### Computed Debye temperature, Young's modulus, bulk modulus and Poisson's ratio, crystals that contain nitrogen

Here we list 15 crystals that contain nitrogen together with their Debye temperature, Young's modulus, bulk modulus and Poisson's ratio. The values are results of MACE-MPA-0 calculations that we run in MACE.

| crystal | structure | elastic Debye temperature (K) | Young's modulus (GPa) | bulk modulus (GPa) | Poisson's ratio |
|---|---|---|---|---|---|
| Sn3N4 | P6_3/m | 329.5 | 100 | 128.4 | 0.37 |
| TaVCN | Cm | 495.2 | 290 | 301.0 | 0.34 |
| Si2SnN4 | P2_1/m | 538.1 | 163 | 168.8 | 0.34 |
| AlBPN | Pmc2_1 | 568.0 | 115 | 109.7 | 0.32 |
| ZrHf2NbN4 | Pmm2 | 472.8 | 290 | 268.7 | 0.32 |
| HfCr2WN4 | P3m1 | 487.6 | 286 | 261.6 | 0.32 |
| ZrTiN2O | Cc | 557.6 | 195 | 169.5 | 0.31 |
| MgGeAsN | P3m1 | 371.2 | 95 | 80.5 | 0.30 |
| Nb2Cr2CN | P2_1/m | 630.9 | 362 | 299.7 | 0.30 |
| Zr2Hf4NbN7 | C2/m | 494.1 | 325 | 267.1 | 0.30 |
| Ti2Nb2CN3 | I4/mmm | 716.1 | 381 | 281.4 | 0.27 |
| Hf3CN2 | I4/mmm | 519.5 | 432 | 290.8 | 0.25 |
| HfSiN2O | Cm | 432.4 | 146 | 95.9 | 0.25 |
| LiZnN | half-Heusler | 627.1 | 198 | 120.8 | 0.23 |
| Zr3HfC2N2 | Cmmm | 669.3 | 455 | 269.2 | 0.22 |

Crystals with a higher bulk modulus mostly have a higher Young's modulus as well. Compare TaVCN with Zr3HfC2N2: TaVCN has the higher bulk modulus, 301.0 GPa against 269.2 GPa, while its Young's modulus of 290 GPa is lower than the 455 GPa of Zr3HfC2N2. The table places Zr3HfC2N2 at one end of the Young's modulus range, with 455 GPa, and MgGeAsN at the other, with 95 GPa.